The table lists the surface energy and mean nearest-neighbour distance of 9 films with (110) faces that contain cobalt. All values were calculated with CHGNet 0.3.0 in the chgnet package.

```
crystal        crystal structure   film  surface energy (J/m²)  mean nearest-neighbour distance (Å)
Al3Co(110)                P4/mmm  9.7 Å                   0.90                               2.5247
Mn2CoNi(110)              P4/mmm  8.1 Å                   1.20                               2.4068
Co(110)                      fcc  7.4 Å                   1.70                               2.3846
Al2CoNi(110)              P4/mmm  4.0 Å                   1.30                               2.4218
ZrGaCo2(110)             Heusler  6.3 Å                   1.19                               2.5526
Co2NiIr(110)                Pmmm  6.3 Å                   1.51                               2.4771
Fe3CoB2(110)                Fmm2  7.2 Å                   1.47                               2.0103
TiCo2Sn(110)             Heusler  6.4 Å                   0.88                               2.5586
TiTaCoRu(110)               P4mm  4.3 Å                   1.23                               2.4648
```

Of all crystals listed, TiCo2Sn(110) has the largest mean nearest-neighbour distance (2.5586 Å). Fe3CoB2(110) has the smallest mean nearest-neighbour distance (2.0103 Å). Surface energy and mean nearest-neighbour distance tend to move in opposite directions. Where the surface energy is higher, the mean nearest-neighbour distance is usually smaller. Co2NiIr(110) and Mn2CoNi(110) run against this trend. Co2NiIr(110) has the higher surface energy (1.51 J/m² against 1.20 J/m²). Yet its mean nearest-neighbour distance is larger, at 2.4771 Å against 2.4068 Å.